The table below lists distance to the site's neighbours, change in volume per atom and density of states near the Fermi level for 9 point defects in crystals that contain carbon, all calculated with r2SCAN in VASP 6.6.1.

<table>
<tr><th>crystal</th><th>crystal structure</th><th>defect</th><th>mean distance to neighbours (Å)</th><th>change in volume (%)</th><th>DOS within 0.4 eV of the Fermi level (states/eV per atom)</th></tr>
<tr><td>Si5GeC4</td><td>I-4m2</td><td>25% P</td><td>2.2088</td><td>26.492</td><td>0.098</td></tr>
<tr><td>Ti3CN2</td><td>P-3m1</td><td>Zr-doped, cell of 24 atoms</td><td>2.1921</td><td>2.497</td><td>0.357</td></tr>
<tr><td>Cr2AlC</td><td>P6_3/mmc</td><td>Sn-doped, cell of 32 atoms</td><td>2.7723</td><td>1.698</td><td>0.817</td></tr>
<tr><td>ScTaC2</td><td>Pmmn</td><td>12.5% B</td><td>2.3186</td><td>1.359</td><td>0.213</td></tr>
<tr><td>NbSiC2</td><td>P3m1</td><td>Ga-doped, cell of 36 atoms</td><td>2.0926</td><td>0.925</td><td>0.324</td></tr>
<tr><td>Hf2TiCN2</td><td>P3m1</td><td>25% Zr</td><td>2.3044</td><td>0.884</td><td>0.292</td></tr>
<tr><td>Ge3Sn2C</td><td>P3m1</td><td>B-doped, cell of 24 atoms</td><td>2.0598</td><td>0.095</td><td>0.115</td></tr>
<tr><td>HfC</td><td>rock salt</td><td>N-doped, cell of 32 atoms</td><td>2.3210</td><td>-0.435</td><td>0.121</td></tr>
<tr><td>ZrTa2C3</td><td>Pmmn</td><td>8.33% N</td><td>2.3051</td><td>-0.496</td><td>0.269</td></tr>
</table>

In this table, distance to the site's neighbours and density of states near the Fermi level don't show any clear relation. The density of states near the Fermi level runs from 0.098 states/eV per atom for Si5GeC4 with 25% P up to 0.817 states/eV per atom for Sn-doped Cr2AlC.